Crystals that contain sodium: maximum atomic spin moments

This table holds calculated values for 7 crystals that contain sodium. It gives their maximum atomic spin moments. PBEsol in Quantum ESPRESSO 7.5 was used. The calculations do not give the mean atomic mass. The formula does.

| crystal | structure | mean atomic mass (u) | max. spin moment of an atom (μB) |
|---|---|---|---|
| NaCrO2 | R-3m | 26.75 | 2.423 |
| Na2MnCl4 | Pbam | 34.67 | 4.304 |
| NaCrS2 | R-3m | 34.78 | 2.703 |
| NaLa2FeO6 | R-3 | 45.26 | 2.225 |
| NaLaRu2O6 | Imm2 | 46.00 | 0.725 |
| NaTlNiF4 | I4mm | 51.72 | 1.645 |
| NaFe2Sb2 | I4/mmm | 75.64 | 2.109 |

The maximum atomic spin moment is largest for Na2MnCl4 (4.304 μB) and smallest for NaLaRu2O6 (0.725 μB). Crystals with a higher mean atomic mass mostly have a smaller maximum atomic spin moment. Compare NaFe2Sb2 and NaLaRu2O6. NaFe2Sb2 has a higher mean atomic mass, 75.64 u against 46.00 u. Yet its maximum atomic spin moment is larger, 2.109 μB against 0.725 μB. For Na2MnCl4, the mean atomic mass is 34.67 u and the maximum atomic spin moment is 4.304 μB. For NaCrS2, they are 34.78 u and 2.703 μB. So the mean atomic mass matches closely, but the maximum atomic spin moment clearly differs.